### Calculated band gaps of crystals of space group Imm2 that contain antimony

For 10 crystals of space group Imm2 that contain antimony, band gaps were calculated with LAK using VASP. The results are given below. The crystal structures were relaxed with PBEsol beforehand. Unlike the other columns, the mean atomic mass does not come from the calculations but from the formula.

```
crystal     mean atomic mass (u)  band gap (eV)
Ba3SrBiSb                    138          0.000
BaSr3BiSb                    122          0.000
Ba2Sr2BiSb                   130          0.000
SbAsTe2Se                    106          0.000
InSbTe2Se                    114          0.000
Ga3Sb2As                      88          0.665
AlIn2Sb2P                     89          0.798
AlGaInSb3                     96          0.851
AlIn2SbP2                     73          1.076
AlGa2SbAs2                    73          1.212
```

The mean band gap is 0.984 eV among the 4 crystals that contain aluminium and 0.111 eV among the rest. A larger band gap mostly goes with a lower mean atomic mass in this table. Compared with Ga3Sb2As, AlGaInSb3 has a larger band gap (0.851 eV against 0.665 eV) but a higher mean atomic mass (96 u against 88 u), contrary to the tendency.